# Static permittivity, electronic permittivity, Poisson's ratio and effective electron mass of crystals of three elements

The table below covers 16 crystals of three elements and gives the static permittivity, electronic permittivity, Poisson's ratio and effective electron mass of each. PBEsol calculations in VASP 6.6.1 supply every value.

| crystal | structure | static relative permittivity | electronic relative permittivity | Poisson's ratio | electron mass (mₑ) |
|---|---|---|---|---|---|
| Al3As2P | P3m1 | 11 | 9.1 | 0.2715 | 0.315 |
| CsKSe | half-Heusler | 7 | 3.5 | 0.3472 | 0.323 |
| Ca2SbI | R-3m | 14 | 7.3 | 0.2609 | 0.373 |
| MgSiO3 | R3c | 13 | 3.4 | 0.2363 | 0.427 |
| CsRb2I3 | P-3m1 | 8 | 3.4 | 0.2615 | 0.275 |
| Al2GaF9 | P-3m1 | 5 | 2.0 | 0.2655 | 0.563 |
| Mg6Se5S | P-62m | 15 | 6.5 | 0.2674 | 0.249 |
| NaAsSe2 | R3m | 59 | 14.4 | 0.2812 | 0.140 |
| LiAgCl2 | R3m | 6 | 3.2 | 0.4242 | 0.389 |
| YAlN2 | R-3m | 34 | 8.2 | 0.2819 | 0.308 |
| Rb2SiF6 | Fm-3m | 5 | 2.0 | 0.3118 | 0.530 |
| SrCaH4 | Pmc2_1 | 11 | 4.5 | 0.2286 | 0.652 |
| Na8SeS3 | Pm-3m | 7 | 3.7 | 0.2457 | 0.267 |
| NbFeAs | half-Heusler | 41 | 22.9 | 0.2877 | 0.293 |
| Ba3SrF8 | Pm-3m | 8 | 2.4 | 0.3137 | 0.628 |
| Rb4ICl3 | Pm-3m | 7 | 2.5 | 0.2844 | 0.398 |

- The static permittivity varies without any clear dependence on the Poisson's ratio.
- At 0.4242, the Poisson's ratio of LiAgCl2 is the highest in the table. SrCaH4 sits at the other end with 0.2286.
- NaAsSe2 and YAlN2 match closely in Poisson's ratio (0.2812 against 0.2819) and still differ clearly in static permittivity (59 against 34).